The table lists 8 crystals of space group R3m together with their mean nearest-neighbour distance, band gap and formation energy. All values were calculated with PBE+D3(BJ) in VASP.

```
crystal    mean nearest-neighbour distance (Å)  band gap (eV)  formation energy (eV/atom)
AuSbAsBr                                 2.548            0.4                        0.01
HgPCl                                    2.270            0.0                       -0.12
Bi3SbTe6                                 3.084            0.2                       -0.20
MoSnSe2S2                                2.552            0.0                       -0.39
VS2                                      2.337            0.0                       -0.99
Zr5AsPTe4                                2.744            0.0                       -1.12
Y4Te3S3                                  2.854            0.3                       -1.72
TaVWMoO11                                1.788            1.3                       -2.23
```

Sorting by the band gap does not put the formation energy in any clear order. The two quantities appear unrelated here.